**Gap between filled and empty levels and maximum atomic spin moment of point defects in crystals that contain phosphorus**

Here are 14 point defects in crystals that contain phosphorus. Their gap between filled and empty levels and maximum atomic spin moment were calculated with SCAN in VASP. The structures were relaxed with r2SCAN beforehand.

```
crystal      crystal structure                                                   defect  gap between filled and empty levels (eV)  max. spin moment of an atom (μB)
B2AsP                    P-4m2                         H interstitial, cell of 33 atoms                                     0.213                              0.26
Y2PF3                     Cmmm                               Si-doped, cell of 24 atoms                                     0.971                              0.22
In3AsP2                   Pmm2                        As interstitial, cell of 25 atoms                                     0.022                              0.24
BPO4                       I-4                               Sn-doped, cell of 30 atoms                                     0.000                              0.15
Al6PN5                      Cm               Al vacancy (site 2 of 6), cell of 35 atoms                                     0.780                              0.50
B6PN5                       R3                                O-doped, cell of 48 atoms                                     1.438                              0.41
YPO4                  I4_1/amd                               Ge-doped, cell of 36 atoms                                     0.000                              0.10
CdP2                    Pna2_1                P vacancy (site 1 of 2), cell of 23 atoms                                     0.260                              0.23
Al7Sb2As2P3                R3m               Sb vacancy (site 1 of 2), cell of 55 atoms                                     0.000                              0.07
Al5AsP4                   Imm2      Al vacancy (next to 1 As and 3 P), cell of 29 atoms                                     0.259                              0.31
Al3As2P                   Imm2                               Ti-doped, cell of 30 atoms                                     0.518                              0.86
SiP                          –  Si-on-P antisite (site 1 of 3), sheet, cell of 36 atoms                                     1.002                              0.25
Ga3AsP2                     Cm               Ga vacancy (site 4 of 6), cell of 35 atoms                                     0.000                              0.18
MgSiP2O8                  Amm2                P vacancy (site 2 of 2), cell of 23 atoms                                     0.628                              0.72
```

At 0.86 μB, the maximum atomic spin moment of Ti-doped Al3As2P is the largest here. The maximum atomic spin moment of the Sb vacancy in Al7Sb2As2P3, 0.07 μB, is the smallest. A larger maximum atomic spin moment usually goes with a larger gap between filled and empty levels. The Al vacancy in Al5AsP4 and Si-doped Y2PF3 go against this: the Al vacancy in Al5AsP4 has the larger maximum atomic spin moment (0.31 μB vs 0.22 μB), yet its gap between filled and empty levels is smaller (0.259 eV vs 0.971 eV). A further case is Ti-doped Al3As2P, whose maximum atomic spin moment of 0.86 μB is larger than the 0.25 μB of the Si-on-P antisite in SiP, even though its gap between filled and empty levels of 0.518 eV is smaller than the 1.002 eV of the Si-on-P antisite in SiP.